**Computed values of defect formation energy and outward shift of the neighbours for oxygen vacancies**

The following table contains the defect formation energy and outward shift of the neighbours of 11 oxygen vacancies. All values are calculated, using MACE-MPA-0 in MACE.

```
crystal    crystal structure                                                                              defect  defect formation energy (eV)  mean outward shift of neighbours (Å)
Ca4Al6O13              I-43m                                           O vacancy (4-fold site), cell of 45 atoms                           6.7                                 0.273
Mg4SiGeO8               P3m1                                           O vacancy (site 2 of 4), cell of 27 atoms                           6.4                                -0.129
Ba2ScTaO6               Amm2                                          O vacancy (next to 1 Ta), cell of 29 atoms                           6.1                                 0.021
Mg2ZnO3                 Immm  O vacancy (site 2 of 2), +1.5% biaxial strain in the (001) plane, cell of 29 atoms                           5.9                                -0.049
Si2GeO6                   C2                                           O vacancy (site 3 of 3), cell of 53 atoms                           5.7                                -0.320
Ti2O               CdI2 type                                                         O vacancy, cell of 26 atoms                           5.3                                -0.004
AlGaO3                  C2/m                                           O vacancy (4-fold site), cell of 29 atoms                           5.2                                -0.114
Si2GeSnO8               Cmm2                           O vacancy (next to 1 Ge, 1 Si and 1 Sn), cell of 23 atoms                           4.9                                -0.054
ScZnInO4                Imma                           O vacancy (next to 2 In, 1 Sc and 1 Zn), cell of 27 atoms                           4.9                                 0.043
InGaZnO4                 R3m                                 O vacancy (next to 1 Ga and 3 Zn), cell of 27 atoms                           4.6                                 0.014
MgRh2O4               spinel                                                         O vacancy, cell of 27 atoms                           3.8                                -0.103
```

The outward shift of the neighbours and the defect formation energy do not appear to be related in any clear way here. The defect formation energy ranges from 3.8 eV for the O vacancy in MgRh2O4 to 6.7 eV for the O vacancy in Ca4Al6O13.